Computed density of states near the Fermi level, work function and mean nearest-neighbour distance for a set of films with (010) faces

For 12 films with (010) faces, the density of states near the Fermi level, work function and mean nearest-neighbour distance were calculated with PBE, using Quantum ESPRESSO, and are listed below.

```json
[
  {"crystal": "TiW(010)", "crystal structure": "Cmmm", "film": "6.8 Å", "DOS within 0.2 eV of the Fermi level (states/eV per atom)": 1.603, "work function (eV)": 4.674, "mean nearest-neighbour distance (Å)": 2.700},
  {"crystal": "HfMo(010)", "crystal structure": "Cmmm", "film": "14.7 Å", "DOS within 0.2 eV of the Fermi level (states/eV per atom)": 1.067, "work function (eV)": 4.008, "mean nearest-neighbour distance (Å)": 2.775},
  {"crystal": "Nb2WMo(010)", "crystal structure": "Cmm2", "film": "9.2 Å", "DOS within 0.2 eV of the Fermi level (states/eV per atom)": 0.914, "work function (eV)": 4.547, "mean nearest-neighbour distance (Å)": 2.739},
  {"crystal": "TaW(010)", "crystal structure": "Cmmm", "film": "13.9 Å", "DOS within 0.2 eV of the Fermi level (states/eV per atom)": 0.864, "work function (eV)": 4.774, "mean nearest-neighbour distance (Å)": 2.760},
  {"crystal": "ZrTiN(010)", "crystal structure": "Cmmm", "film": "15.4 Å", "DOS within 0.2 eV of the Fermi level (states/eV per atom)": 0.832, "work function (eV)": 3.313, "mean nearest-neighbour distance (Å)": 2.149},
  {"crystal": "TaMo(010)", "crystal structure": "–", "film": "9 Å, Ta at the surface", "DOS within 0.2 eV of the Fermi level (states/eV per atom)": 0.827, "work function (eV)": 4.655, "mean nearest-neighbour distance (Å)": 2.737},
  {"crystal": "RbRu2Ge2(010)", "crystal structure": "Fddd", "film": "8.0 Å", "DOS within 0.2 eV of the Fermi level (states/eV per atom)": 0.691, "work function (eV)": 3.516, "mean nearest-neighbour distance (Å)": 2.604},
  {"crystal": "Ni2SiGe(010)", "crystal structure": "P2_1/m", "film": "6.9 Å", "DOS within 0.2 eV of the Fermi level (states/eV per atom)": 0.463, "work function (eV)": 4.652, "mean nearest-neighbour distance (Å)": 2.287},
  {"crystal": "Pt2SiGe(010)", "crystal structure": "–", "film": "12 Å, Ge at the surface", "DOS within 0.2 eV of the Fermi level (states/eV per atom)": 0.448, "work function (eV)": 4.622, "mean nearest-neighbour distance (Å)": 2.420},
  {"crystal": "PdSi(010)", "crystal structure": "Pnma", "film": "5.2 Å", "DOS within 0.2 eV of the Fermi level (states/eV per atom)": 0.388, "work function (eV)": 4.563, "mean nearest-neighbour distance (Å)": 2.410},
  {"crystal": "ZrTa2C3(010)", "crystal structure": "Pmmn", "film": "4.6 Å", "DOS within 0.2 eV of the Fermi level (states/eV per atom)": 0.349, "work function (eV)": 3.145, "mean nearest-neighbour distance (Å)": 2.185},
  {"crystal": "Ti3Sn3S2O10(010)", "crystal structure": "–", "film": "10 Å, S at the surface", "DOS within 0.2 eV of the Fermi level (states/eV per atom)": 0.126, "work function (eV)": 5.723, "mean nearest-neighbour distance (Å)": 2.053}
]
```

HfMo(010) shows the largest mean nearest-neighbour distance in the table, 2.775 Å. The smallest mean nearest-neighbour distance, 2.053 Å, belongs to Ti3Sn3S2O10(010). The density of states near the Fermi level and the mean nearest-neighbour distance tend to rise together: where the density of states near the Fermi level is higher, the mean nearest-neighbour distance is mostly larger as well. The tendency does not hold for ZrTiN(010) compared with Pt2SiGe(010). Although the density of states near the Fermi level of ZrTiN(010) is higher, at 0.832 states/eV per atom against 0.448 states/eV per atom, its mean nearest-neighbour distance of 2.149 Å is smaller than the 2.420 Å of Pt2SiGe(010).